### Calculated lattice parameter a and density of crystals of space group I4_1/a that contain oxygen

Listed here are 7 crystals of space group I4_1/a that contain oxygen with their lattice parameter a and density. The values were calculated with PBE, using Quantum ESPRESSO.

| crystal | a (Å) | density (g/cm³) |
|---|---|---|
| ZrSiO4 | 4.770 | 5.038 |
| HfGeO4 | 4.899 | 8.208 |
| YCrO4 | 5.040 | 4.724 |
| CaWO4 | 5.304 | 5.908 |
| NaIO4 | 5.449 | 3.901 |
| KIO4 | 5.870 | 3.407 |
| RbIO4 | 6.068 | 3.698 |

On the whole, the lattice parameter a is smaller where the density is higher. Compared with ZrSiO4, HfGeO4 has the higher density (8.208 g/cm³ against 5.038 g/cm³) and yet the larger lattice parameter a (4.899 Å against 4.770 Å).